The maximum gap near the Fermi level and maximum atomic spin moment below were calculated for 9 nitrogen interstitials with LDA, using CP2K 2026.2. Relaxation of the structures was done earlier with PBEsol, not with the method used here.

| crystal | crystal structure | defect | max. gap near the Fermi level (eV) | max. spin moment of an atom (μB) |
|---|---|---|---|---|
| Sc3GaInN5 | Cm | N interstitial, cell of 31 atoms | 0.40 | 0.384 |
| MnS | R-3m | N interstitial, cell of 29 atoms | 0.34 | 4.338 |
| Ga2InN3 | I-4m2 | N interstitial, +2% biaxial strain in the (001) plane, cell of 31 atoms | 0.75 | 0.370 |
| MnTe | Cmc2_1 | N interstitial, cell of 33 atoms | 0.52 | 4.524 |
| ScInN2 | P3m1 | N interstitial, cell of 37 atoms | 0.77 | 0.364 |
| GaAl3N4 | Pm | N interstitial, cell of 33 atoms | 1.92 | 0.624 |
| Si3N4 | P6_3/m | N interstitial, cell of 29 atoms | 2.01 | 0.458 |
| ScGaInN3 | Imm2 | N interstitial, −2.4% biaxial strain in the (001) plane, cell of 31 atoms | 0.49 | 0.351 |
| Ge3N4 | I-43d | N interstitial, cell of 29 atoms | 0.46 | 0.452 |

The N interstitial in Si3N4 has the largest maximum gap near the Fermi level in the table, 2.01 eV, and the N interstitial in MnS the smallest maximum gap near the Fermi level, 0.34 eV. No clear trend connects maximum gap near the Fermi level with maximum atomic spin moment in this table.